The table below gives the outward shift of the neighbours, defect formation energy and maximum shift of a host atom of 19 point defects in crystals that contain nitrogen, as calculated with PBE in VASP.

```json
[
  {"crystal": "Al2GaInN4", "crystal structure": "P-42m", "defect": "Ga vacancy, cell of 31 atoms", "mean outward shift of neighbours (Å)": 0.28, "defect formation energy (eV)": 6.641, "max. shift of a host atom (Å)": 0.291},
  {"crystal": "Ga2PN", "crystal structure": "P3m1", "defect": "P-on-N antisite, −4.5% biaxial strain in the (0001) plane, cell of 36 atoms", "mean outward shift of neighbours (Å)": 0.27, "defect formation energy (eV)": 0.285, "max. shift of a host atom (Å)": 0.363},
  {"crystal": "MgZnSi2N4", "crystal structure": "Pc", "defect": "Si vacancy (site 2 of 2), cell of 31 atoms", "mean outward shift of neighbours (Å)": 0.24, "defect formation energy (eV)": 11.285, "max. shift of a host atom (Å)": 0.279},
  {"crystal": "AlIn5N6", "crystal structure": "P3m1", "defect": "In vacancy (site 2 of 5), cell of 35 atoms", "mean outward shift of neighbours (Å)": 0.21, "defect formation energy (eV)": 6.002, "max. shift of a host atom (Å)": 0.268},
  {"crystal": "Si5GeN8", "crystal structure": "R-3m", "defect": "Si vacancy (4-fold site), cell of 27 atoms", "mean outward shift of neighbours (Å)": 0.20, "defect formation energy (eV)": 9.621, "max. shift of a host atom (Å)": 0.238},
  {"crystal": "YSc4N5", "crystal structure": "C2/m", "defect": "Sc vacancy (site 2 of 2), cell of 29 atoms", "mean outward shift of neighbours (Å)": 0.18, "defect formation energy (eV)": 8.994, "max. shift of a host atom (Å)": 0.232},
  {"crystal": "ScAl2InN4", "crystal structure": "P2/m", "defect": "In-on-Al antisite (site 1 of 2), cell of 32 atoms", "mean outward shift of neighbours (Å)": 0.13, "defect formation energy (eV)": 3.802, "max. shift of a host atom (Å)": 0.130},
  {"crystal": "YSc6AlN8", "crystal structure": "C2/m", "defect": "N vacancy (next to 5 Sc and 1 Y), cell of 31 atoms", "mean outward shift of neighbours (Å)": 0.08, "defect formation energy (eV)": 3.369, "max. shift of a host atom (Å)": 0.102},
  {"crystal": "Zr2AlN", "crystal structure": "P6_3/mmc", "defect": "N vacancy, cell of 31 atoms", "mean outward shift of neighbours (Å)": 0.06, "defect formation energy (eV)": 4.400, "max. shift of a host atom (Å)": 0.060},
  {"crystal": "Sc3InN4", "crystal structure": "Fmmm", "defect": "N vacancy (site 1 of 3), cell of 31 atoms", "mean outward shift of neighbours (Å)": 0.05, "defect formation energy (eV)": 2.060, "max. shift of a host atom (Å)": 0.142},
  {"crystal": "TaNb5N6", "crystal structure": "Pmm2", "defect": "N vacancy (site 3 of 4), cell of 23 atoms", "mean outward shift of neighbours (Å)": 0.02, "defect formation energy (eV)": 4.457, "max. shift of a host atom (Å)": 0.017},
  {"crystal": "Zr4C3N", "crystal structure": "R-3m", "defect": "N-on-C antisite (site 1 of 2), cell of 32 atoms", "mean outward shift of neighbours (Å)": 0.01, "defect formation energy (eV)": -1.738, "max. shift of a host atom (Å)": 0.032},
  {"crystal": "TaNbCN", "crystal structure": "P3m1", "defect": "C-on-N antisite, cell of 36 atoms", "mean outward shift of neighbours (Å)": 0.00, "defect formation energy (eV)": 2.067, "max. shift of a host atom (Å)": 0.013},
  {"crystal": "TaW2N3", "crystal structure": "P-6m2", "defect": "N vacancy (next to 6 W), cell of 23 atoms", "mean outward shift of neighbours (Å)": -0.03, "defect formation energy (eV)": -0.492, "max. shift of a host atom (Å)": 0.056},
  {"crystal": "GaAlN2", "crystal structure": "P3m1", "defect": "Al-on-Ga antisite (site 1 of 2), cell of 32 atoms", "mean outward shift of neighbours (Å)": -0.05, "defect formation energy (eV)": -1.906, "max. shift of a host atom (Å)": 0.062},
  {"crystal": "Al2GaN3", "crystal structure": "Cm", "defect": "Al-on-Ga antisite (site 1 of 2), cell of 36 atoms", "mean outward shift of neighbours (Å)": -0.05, "defect formation energy (eV)": -1.926, "max. shift of a host atom (Å)": 0.062},
  {"crystal": "GaInN2", "crystal structure": "P3m1", "defect": "N vacancy (site 3 of 6), cell of 35 atoms", "mean outward shift of neighbours (Å)": -0.08, "defect formation energy (eV)": 1.113, "max. shift of a host atom (Å)": 0.148},
  {"crystal": "NiN2O6", "crystal structure": "Pa-3", "defect": "N vacancy, cell of 35 atoms", "mean outward shift of neighbours (Å)": -0.36, "defect formation energy (eV)": 2.483, "max. shift of a host atom (Å)": 1.217},
  {"crystal": "SrN2", "crystal structure": "I4/mmm", "defect": "N vacancy, cell of 23 atoms", "mean outward shift of neighbours (Å)": -0.45, "defect formation energy (eV)": 0.682, "max. shift of a host atom (Å)": 0.448}
]
```

The defect formation energy ranges from -1.926 eV for the Al-on-Ga antisite in Al2GaN3 to 11.285 eV for the Si vacancy in MgZnSi2N4. Where the outward shift of the neighbours is larger, the defect formation energy is mostly higher too. An exception is seen with the P-on-N antisite in Ga2PN and the N vacancy in TaNb5N6: the P-on-N antisite in Ga2PN has the larger outward shift of the neighbours (0.27 Å against 0.02 Å), yet its defect formation energy (0.285 eV) is lower than that of the N vacancy in TaNb5N6 (4.457 eV). Likewise, the N-on-C antisite in Zr4C3N does not follow the tendency when set beside the N vacancy in NiN2O6. At 0.01 Å, its outward shift of the neighbours is larger than the -0.36 Å of the N vacancy in NiN2O6, while its defect formation energy (-1.738 eV) is lower than that of the N vacancy in NiN2O6 (2.483 eV). The defect energies are for neutral defects, with atoms exchanged with the pure elements.